For 10 films with (100) faces that contain tin, we compute the work function and surface energy with PBEsol, using GPAW, and collect the results in the table below.

<table>
<tr><th>crystal</th><th>crystal structure</th><th>film</th><th>work function (eV)</th><th>surface energy (J/m²)</th></tr>
<tr><td>Ni2CuSn(100)</td><td>Ama2</td><td>6.4 Å</td><td>4.76</td><td>1.43</td></tr>
<tr><td>NaSn2(100)</td><td>Fmmm</td><td>4.7 Å</td><td>3.66</td><td>0.33</td></tr>
<tr><td>AuSn2Sb2(100)</td><td>Aea2</td><td>6.6 Å</td><td>4.28</td><td>0.39</td></tr>
<tr><td>PbSnS2(100)</td><td>C2/m</td><td>14.4 Å</td><td>4.06</td><td>0.45</td></tr>
<tr><td>CuSnO2(100)</td><td>P4/nmm</td><td>7.6 Å</td><td>4.63</td><td>0.51</td></tr>
<tr><td>In6Sn(100)</td><td>C2/m</td><td>11.2 Å</td><td>4.03</td><td>0.51</td></tr>
<tr><td>GeSn(100)</td><td>C2/m</td><td>8.1 Å</td><td>4.13</td><td>0.56</td></tr>
<tr><td>Cu2AgSn2(100)</td><td>C2/m</td><td>11.6 Å</td><td>4.49</td><td>0.89</td></tr>
<tr><td>CuAuSn2(100)</td><td>Pnnm</td><td>10.5 Å</td><td>4.56</td><td>1.13</td></tr>
<tr><td>MnCu2Sn(100)</td><td>Ama2</td><td>8.5 Å</td><td>4.50</td><td>1.18</td></tr>
</table>

Ni2CuSn(100) has the highest surface energy in the table (1.43 J/m²), and NaSn2(100) has the lowest surface energy (0.33 J/m²). Most crystals follow one pattern here: the larger the work function, the higher the surface energy. Compared with In6Sn(100), AuSn2Sb2(100) goes against the trend. It has a larger work function, 4.28 eV instead of 4.03 eV, and still its surface energy of 0.39 J/m² is lower than the 0.51 J/m² of In6Sn(100). The mean surface energy is 1.03 J/m² for the 5 crystals that contain copper, compared with 0.45 J/m² for the rest of the table.